This screening covered 7 crystals of space group P6_3/mmc. Their elastic constant C44, band gap and shear modulus were computed with PBEsol in CP2K and are collected in the table.

```
crystal	C44 (GPa)	band gap (eV)	shear modulus (GPa)
Ta2PC	221.4	0.0	162
Hf2SN2	90.3	0.8	82
LaNbGe3	68.2	0.0	66
SiGe	45.5	0.2	54
AlInS3	43.8	1.0	32
SiSn	29.4	0.2	36
Al	23.8	0.0	29
```

Sorting the table by shear modulus shows the elastic constant C44 mostly increasing along with it. The trend has exceptions. SiSn has a higher shear modulus than AlInS3 (36 GPa against 32 GPa), yet its elastic constant C44, 29.4 GPa, is lower than that of AlInS3, 43.8 GPa. The elastic constant C44 ranges from 23.8 GPa for Al to 221.4 GPa for Ta2PC.